A table of minimum direct gaps for crystals that contain gallium

Using PBE in GPAW 26.7.0, we calculated the minimum direct gaps of 8 crystals that contain gallium, and the results are listed below. The geometries come from an earlier relaxation with PBEsol. The column for mean atomic mass is taken from the formula of each crystal, not from the calculations.

| crystal | structure | mean atomic mass (u) | minimum direct gap (eV) |
|---|---|---|---|
| AlGaO3 | Cm | 29 | 3.38 |
| AlGaIn2N4 | Pm | 48 | 0.70 |
| AlGa7N8 | P-4m2 | 39 | 2.09 |
| AlGaIn2P4 | Cm | 56 | 1.04 |
| ScAl2GaN4 | P2/m | 28 | 1.85 |
| Al2Ga2Sb3P | Amm2 | 74 | 0.21 |
| GaInO3 | Cm | 47 | 1.52 |
| Ga3InN4 | Pmn2_1 | 48 | 1.08 |

- For minimum direct gap, the extremes are AlGaO3 (3.38 eV), with the largest value, and Al2Ga2Sb3P (0.21 eV), with the smallest value.
- A larger minimum direct gap mostly comes with a lower mean atomic mass in this table, though not in every case.
- Exceptions exist. For AlGaO3, the minimum direct gap is 3.38 eV and the mean atomic mass 29 u, for ScAl2GaN4 they are 1.85 eV and 28 u, so the minimum direct gap of AlGaO3 is larger while its mean atomic mass is higher.